## Formation energies in crystals of space group Pnnm that contain tellurium, computed values

Calculated values only: formation energies of 6 crystals of space group Pnnm that contain tellurium, obtained with GPAW 26.7.0 at the PBEsol level. Mean atomic mass follows from the chemical formula alone and is given for comparison.

```
crystal,mean atomic mass (u),formation energy (eV/atom)
RhTe2,119.4,-0.42
RuTe2,118.8,-0.37
FeTe2,103.7,-0.28
InTe,121.2,-0.27
IrTe2,149.1,-0.23
MoTe2,117.0,-0.17
```

For these entries, formation energy and mean atomic mass appear unrelated. Of all entries, MoTe2 has the highest formation energy (−0.17 eV/atom) and RhTe2 the lowest (−0.42 eV/atom).